## Band gaps across crystals of space group I-4m2

Here are 12 crystals of space group I-4m2. We calculated their band gaps with LDA, using FLEUR. Before these runs, the structures had already been relaxed, using PBEsol. Everything is calculated except the mean atomic mass. That one you read off the formula.

| crystal | band gap (eV) | mean atomic mass (u) |
|---|---|---|
| Al2GaN3 | 3.2 | 27.6 |
| Al2GaP3 | 1.5 | 36.1 |
| Hg3SeS2 | 0.0 | 124.1 |
| Ga2InBi2P | 0.0 | 117.2 |
| MgCd2S3 | 1.5 | 57.6 |
| In3Sb2As | 0.0 | 110.5 |
| Al3Sb2P | 0.8 | 59.2 |
| Al3Sb2As | 0.9 | 66.6 |
| Al2GaAs3 | 1.1 | 58.1 |
| Cd5Te3Se2 | 0.3 | 110.3 |
| Zn3Te2Se | 0.9 | 88.4 |
| LuNbSi2O8 | 2.8 | 37.7 |

- The mean atomic mass and the band gap mostly pull in opposite directions. The crystals with the higher mean atomic mass tend to have the smaller band gap.
- The trend isn't perfect. Compare Zn3Te2Se with Al3Sb2P. Mean atomic mass: 88.4 u and 59.2 u. Band gap: 0.9 eV and 0.8 eV. So Zn3Te2Se has the higher mean atomic mass, but its band gap is larger.
- Take Al2GaN3 3.2 eV, Al2GaP3 1.5 eV, Al2GaAs3 1.1 eV. One element swaps for the next one down the group. The band gap falls each time.
- There are 3 crystals here that contain selenium. On average their band gap is 0.4 eV, against 1.3 eV for the remaining ones.

Band gaps from LDA are usually smaller than measured ones.